### Calculated density of states near the Fermi level and mean nearest-neighbour distance for crystals of space group P4/mmm that contain ruthenium

Listed below are the density of states near the Fermi level and mean nearest-neighbour distance of 14 crystals of space group P4/mmm that contain ruthenium. All values were calculated with PBEsol using the unnamed plane-wave code.

```
crystal    DOS within 0.2 eV of the Fermi level (states/eV per atom)  mean nearest-neighbour distance (Å)
NbRuMo2                                                        1.032                               2.7110
Ti4AlRu5                                                       0.278                               2.6055
Al3AuRu2                                                       0.233                               2.5705
Fe2PtRu                                                        1.491                               2.5508
Al5CoRu4                                                       0.740                               2.5489
Al3CuRu2                                                       0.371                               2.5417
Ru3MoSi2                                                       0.401                               2.5135
Al3Ni2Ru                                                       0.369                               2.5083
IrRuSi4                                                        0.547                               2.4389
Sr2ZrRuO6                                                      0.350                               2.1503
Sr2HfRuO6                                                      0.447                               2.1455
BaCaRu2O6                                                      0.518                               2.1077
Sr2TiRuO6                                                      0.343                               2.0931
La2AlRuO6                                                      0.279                               2.0450
```

The density of states near the Fermi level ranges from 0.233 states/eV per atom for Al3AuRu2 to 1.491 states/eV per atom for Fe2PtRu. No systematic connection between the density of states near the Fermi level and the mean nearest-neighbour distance can be made out from the values listed.